### The elastic constant C11 and Poisson's ratio of crystals that contain hafnium

I used SevenNet 0.13.0 with SevenNet-l3i5 to calculate the elastic constant C11 and Poisson's ratio for 6 crystals that contain hafnium. The table gives the values I obtained.

```
crystal	structure	C11 (GPa)	Poisson's ratio
HfV2C3	P-3m1	508.4	0.27
Zr3Hf2CN4	R-3m	419.1	0.28
HfNbC2	P-6m2	452.0	0.29
ZrHf3N4	R-3m	416.0	0.30
Hf4TiN5	R-3m	402.3	0.30
HfNbO4	I-4m2	260.2	0.42
```

In general I found that a higher elastic constant C11 goes together with a lower Poisson's ratio, but not in every case. For HfNbC2 and Zr3Hf2CN4, the relation is reversed. The elastic constant C11 of HfNbC2 is higher (452.0 GPa against 419.1 GPa), but its Poisson's ratio is higher (0.29 against 0.28). The Poisson's ratio ranges from 0.27 for HfV2C3 to 0.42 for HfNbO4. For the 3 crystals that contain carbon, I got a mean Poisson's ratio of 0.28, compared with 0.34 for all other crystals in the table.